In the table, 9 point defects in crystals that contain oxygen appear with their change in volume per atom, maximum gap near the Fermi level and distance to the site's neighbours. Each value was calculated with PBEsol in the unnamed plane-wave code.

| crystal | crystal structure | defect | change in volume (%) | max. gap near the Fermi level (eV) | mean distance to neighbours (Å) |
|---|---|---|---|---|---|
| SrAl4O7 | C2/c | Se-doped, cell of 24 atoms | 4.62 | 3.156 | 2.3797 |
| BaNi2As2O8 | R-3 | P-doped, cell of 52 atoms | -0.91 | 1.038 | 1.5599 |
| MgZnO2 | P-4m2 | 10% Ga | 0.76 | 1.758 | 1.8865 |
| Ta2O5 | Pmmn | 5% Si | 2.47 | 1.284 | 2.0579 |
| MgAl2O4 | Cmcm | S-doped, cell of 70 atoms | 2.46 | 3.739 | 2.2020 |
| SrSiO3 | cubic perovskite | Bi-doped, cell of 40 atoms | 2.60 | 2.761 | 2.5789 |
| NaHO | P2_1/m | 6.25% Ba | 12.05 | 2.486 | 2.7682 |
| ZnO | rock salt | 12.5% Y | 8.90 | 0.692 | 2.2448 |
| CaHf2PbO6 | Imm2 | La-doped, cell of 40 atoms | 1.03 | 3.282 | 2.4607 |

At one end of the range stood NaHO with 6.25% Ba, with a distance to the site's neighbours of 2.7682 Å, the largest distance to the site's neighbours in the table. At the other end stood P-doped BaNi2As2O8, with 1.5599 Å. The table showed a tendency for the distance to the site's neighbours to be larger in crystals whose change in volume per atom was larger. Comparing Ta2O5 with 5% Si with La-doped CaHf2PbO6 gave a counterexample. The change in volume per atom of Ta2O5 with 5% Si, 2.47 %, was larger than that of La-doped CaHf2PbO6, 1.03 %, whereas its distance to the site's neighbours, 2.0579 Å, was smaller than the 2.4607 Å found for La-doped CaHf2PbO6. We also recorded an exception for ZnO with 12.5% Y against Bi-doped SrSiO3. With change in volume per atom values of 8.90 % and 2.60 %, ZnO with 12.5% Y was the one with the larger change in volume per atom, but its distance to the site's neighbours (2.2448 Å) was smaller than that of Bi-doped SrSiO3 (2.5789 Å).